The table below gives the minimum direct gaps of 7 crystals of space group Cm that contain selenium, calculated with PBE in GPAW. Note on method: the structures were relaxed with PBEsol ahead of, and independently of, the calculations reported here. Of the quantities tabulated, only the mean atomic mass is obtained from the formula rather than calculated.

| crystal | minimum direct gap (eV) | mean atomic mass (u) |
|---|---|---|
| Cd4Se3S | 0.745 | 89.83 |
| Ge3PbSe4 | 0.184 | 92.62 |
| HfSeS | 0.160 | 96.51 |
| Cd2TeSe | 0.525 | 107.85 |
| Zn4TeSe3 | 0.930 | 78.25 |
| SnSeS | 0.472 | 76.58 |
| Mg3Cd4Te6Se | 1.288 | 97.65 |

The minimum direct gap ranges from 0.160 eV for HfSeS up to 1.288 eV for Mg3Cd4Te6Se. No clear relationship between the minimum direct gap and the mean atomic mass emerges from this table. Among the crystals that contain tellurium, 3 in all, the mean minimum direct gap comes to 0.914 eV, whereas the other entries give a mean of 0.390 eV.